Minimum optical phonon frequency, maximum zone-centre phonon frequency without LO shift and density across a set of crystals that contain aluminium

The table below lists the minimum optical phonon frequency, maximum zone-centre phonon frequency without LO shift and density of 8 crystals that contain aluminium, which I calculated with CHGNet 0.3.0+D3(BJ) in the chgnet package.

| crystal | min. optical phonon at Γ (cm⁻¹) | max. phonon at Γ, no LO shift (cm⁻¹) | density (g/cm³) |
|---|---|---|---|
| Sc3Al3WO12 (R3) | 86 | 869 | 5.0 |
| YAl2N3 (P3m1) | 70 | 760 | 4.0 |
| Al2GaN3 (P3m1) | 125 | 718 | 4.3 |
| InAlN2 (P3m1) | 118 | 666 | 5.4 |
| Sc2AlN3 (Immm) | 188 | 543 | 4.3 |
| Al4Te2SeS (P3m1) | 13 | 420 | 3.9 |
| Al4SbAsP2 (Pmm2) | 30 | 378 | 3.4 |
| Al2GaAsP2 (Imm2) | 84 | 364 | 3.5 |

The density ranged from 3.4 g/cm³ for Al4SbAsP2 up to 5.4 g/cm³ for InAlN2. There was a general tendency for a higher density to go with a higher maximum zone-centre phonon frequency without LO shift. This did not hold for InAlN2 compared with YAl2N3. With a higher density of 5.4 g/cm³ against 4.0 g/cm³, InAlN2 still had a lower maximum zone-centre phonon frequency without LO shift, 666 cm⁻¹ against 760 cm⁻¹.